The following table gives electron affinity, ionisation energy and minimum direct gap for each of 13 films with (100) faces that contain phosphorus, as calculated at the PBE level in Quantum ESPRESSO.

```
crystal,crystal structure,film,electron affinity (eV),ionisation energy (eV),minimum direct gap (eV)
AlIn4P5(100),I-4,9.3 Å,3.327,4.4,1.2
GaInAsP(100),Pmn2_1,8.3 Å,3.915,5.1,1.2
Ga2In3As2P3(100),Imm2,4.1 Å,3.917,5.1,1.2
GaIn2AsP2(100),Imm2,8.3 Å,3.953,5.2,1.2
GaIn2As2P(100),Imm2,8.4 Å,3.993,5.0,1.0
In3SbP2(100),I-4m2,8.8 Å,4.087,4.7,0.6
In5As4P(100),I-4m2,8.7 Å,4.114,4.9,0.8
Ga6AsP5(100),C2,17.6 Å,4.143,5.2,1.1
Al5SbAsP3(100),–,"8 Å, Sb at the surface",4.180,5.4,1.2
Al4Ga2As3P3(100),–,"8 Å, P at the surface",4.192,5.4,1.5
Ga2AsP(100),Pmn2_1,5.9 Å,4.468,5.5,1.4
Al4GaP5(100),I-4,17.4 Å,4.645,5.6,1.2
Ga4InP5(100),Imm2,5.9 Å,4.781,5.4,0.8
```

There is a general tendency for the electron affinity to be larger in crystals whose ionisation energy is higher. An exception is found in GaInAsP(100) and In3SbP2(100). The ionisation energy is 5.1 eV for GaInAsP(100) and 4.7 eV for In3SbP2(100), so GaInAsP(100) has the higher ionisation energy, while its electron affinity, 3.915 eV, is smaller than that of In3SbP2(100), 4.087 eV. Among these crystals, Ga4InP5(100) has the largest electron affinity (4.781 eV), while AlIn4P5(100) has the smallest (3.327 eV).